### A table of shear modulus, formation energy and volume per atom for crystals of space group Pm

Listed in the table are the shear modulus, formation energy and volume per atom of 10 crystals of space group Pm, computed with PET-OMat-S+D3(BJ) using the UPET 0.3.1 code.

```
crystal       shear modulus (GPa)  formation energy (eV/atom)  volume per atom (Å³)
Sb4SeS3I4                    13.1                      -0.527                  29.4
Mg4Zn4Te7Se                  14.0                      -0.599                  29.8
Mg4Zn4Te5Se3                 14.4                      -0.681                  28.1
Mg4TeSe2S                    14.7                      -1.177                  26.4
GaIn3Se4                     15.7                      -0.495                  28.0
BiSb3Te4Se2                  17.8                      -0.192                  30.6
GaIn3S4                      18.0                      -0.618                  24.9
AlGaInSb3                    23.9                      -0.046                  30.9
Zn4TeSe2S                    26.0                      -0.616                  23.1
Si5SnN8                      85.3                      -0.949                  11.3
```

If you sort the table by volume per atom, you will find that a larger volume per atom generally means a higher formation energy. Mg4Zn4Te7Se and GaIn3Se4 are an example that does not fit. Although the volume per atom of Mg4Zn4Te7Se is larger (29.8 Å³, versus 28.0 Å³ for GaIn3Se4), its formation energy is lower (-0.599 eV/atom, versus -0.495 eV/atom). Of all the crystals in the table, AlGaInSb3 has the highest formation energy, at -0.046 eV/atom, and Mg4TeSe2S the lowest formation energy, at -1.177 eV/atom.